For 8 crystals with the fluorite structure that contain silicon, the formation energy, density of states near the Fermi level and lattice parameter a were computed at the PBEsol level in the unnamed plane-wave code and are listed here.

\begin{tabular}{lrrr}
\hline
crystal & formation energy (eV/atom) & DOS within 0.2 eV of the Fermi level (states/eV per atom) & a (Å) \\
\hline
WSi2 & 0.4752 & 0.78 & 5.84 \\
CaSi2 & 0.4411 & 0.43 & 6.51 \\
SiGe2 & 0.3403 & 0.50 & 6.12 \\
ThSi2 & 0.2067 & 0.75 & 6.72 \\
PdSi2 & -0.2861 & 0.30 & 5.75 \\
NiSi2 & -0.4518 & 0.30 & 5.39 \\
PtSi2 & -0.5043 & 0.30 & 5.76 \\
CoSi2 & -0.5816 & 0.34 & 5.31 \\
\hline
\end{tabular}

As a tendency, a higher formation energy went with a higher density of states near the Fermi level in this table. Comparing CaSi2 with ThSi2 gave an exception. CaSi2 had a higher formation energy, 0.4411 eV/atom against 0.2067 eV/atom, and still a density of states near the Fermi level that was lower, 0.43 states/eV per atom against 0.75 states/eV per atom. Another case that did not fit was PdSi2 compared with CoSi2. With -0.2861 eV/atom, PdSi2 had the higher formation energy of the two (CoSi2: -0.5816 eV/atom). Its density of states near the Fermi level, however, was lower, with 0.30 states/eV per atom for PdSi2 and 0.34 states/eV per atom for CoSi2.